## Lattice thermal conductivity at 300 K, density, elastic constant C13 and elastic constant C33 of crystals of space group P3m1

Listed below are 8 crystals of space group P3m1 with their lattice thermal conductivity at 300 K, density, elastic constant C13 and elastic constant C33, all calculated with r2SCAN using the unnamed plane-wave code.

```
crystal      lattice thermal conductivity at 300 K (W/(m K))  density (g/cm³)  C13 (GPa)  C33 (GPa)
Cd2HgS3                                                  2.3             5.64      43.36       92.5
GaIn2SbAs2                                               9.9             5.51      29.26      109.8
AlIn2AsP2                                               35.8             4.40      38.33      139.4
Al3GaIn2As6                                             20.5             4.66      32.21      147.2
Ga2InAs2P                                               19.0             5.07      34.97      148.6
Si5Sn                                                   49.3             3.21      36.86      180.5
Si5Ge                                                   72.6             2.87      39.35      199.3
Si7Ge5                                                  55.2             3.66      27.29      208.8
```

Crystals with a higher lattice thermal conductivity at 300 K tend to have a higher elastic constant C33. AlIn2AsP2 has a higher lattice thermal conductivity at 300 K than Ga2InAs2P, 35.8 W/(m K) against 19.0 W/(m K). Its elastic constant C33 is nevertheless lower, 139.4 GPa against 148.6 GPa.

The mean elastic constant C33 is 196.2 GPa for the 3 crystals that contain silicon and 127.5 GPa for the others. The highest elastic constant C33 in the table belongs to Si7Ge5, at 208.8 GPa, and the lowest to Cd2HgS3, at 92.5 GPa.